**Density, effective electron mass, elastic constant C33 and mean nearest-neighbour distance across crystals of two elements**

The table below lists the density, effective electron mass, elastic constant C33 and mean nearest-neighbour distance of 12 crystals of two elements, calculated with rev-vdW-DF2 in VASP.

\begin{tabular}{lrrrr}
\hline
crystal & density (g/cm³) & electron mass (mₑ) & C33 (GPa) & mean nearest-neighbour distance (Å) \\
\hline
BN (P6\_3/mmc) & 2.3 & 0.52 & 36.18 & 1.449 \\
SiS2 (P4\_2/nmc) & 2.5 & 0.38 & 30.51 & 2.163 \\
GeS2 (P4\_2/nmc) & 3.4 & 0.21 & 27.60 & 2.258 \\
HSe (P4\_12\_12) & 3.7 & 0.61 & 18.66 & 1.508 \\
BAs (P-6m2) & 3.9 & 0.34 & 24.00 & 1.956 \\
AlSb (wurtzite) & 4.1 & 0.15 & 107.41 & 2.684 \\
HgCl (I4/mmm) & 7.1 & 0.56 & 76.24 & 2.478 \\
HgBr (I4/mmm) & 7.6 & 0.32 & 87.60 & 2.619 \\
WS2 (R3m) & 7.7 & 0.56 & 46.94 & 2.415 \\
HgI (I4/mmm) & 7.7 & 0.18 & 103.36 & 2.735 \\
HgS (P3\_221) & 8.0 & 0.76 & 49.05 & 2.421 \\
HgF (I4/mmm) & 9.7 & 0.42 & 171.88 & 2.187 \\
\hline
\end{tabular}

- In most cases, a crystal with a higher elastic constant C33 also has a larger mean nearest-neighbour distance, though this should be read as a tendency rather than a strict rule.
- Looking closely, HgF and HgCl do not fit the pattern. The elastic constant C33 is 171.88 GPa for HgF and 76.24 GPa for HgCl, while the mean nearest-neighbour distance is 2.187 Å for HgF and 2.478 Å for HgCl, so the mean nearest-neighbour distance of HgF is smaller.
- We see the same kind of departure in BN and GeS2. Of the two, BN has the higher elastic constant C33, with 36.18 GPa against 27.60 GPa for GeS2, and yet the mean nearest-neighbour distance of BN, 1.449 Å, is smaller than that of GeS2, 2.258 Å.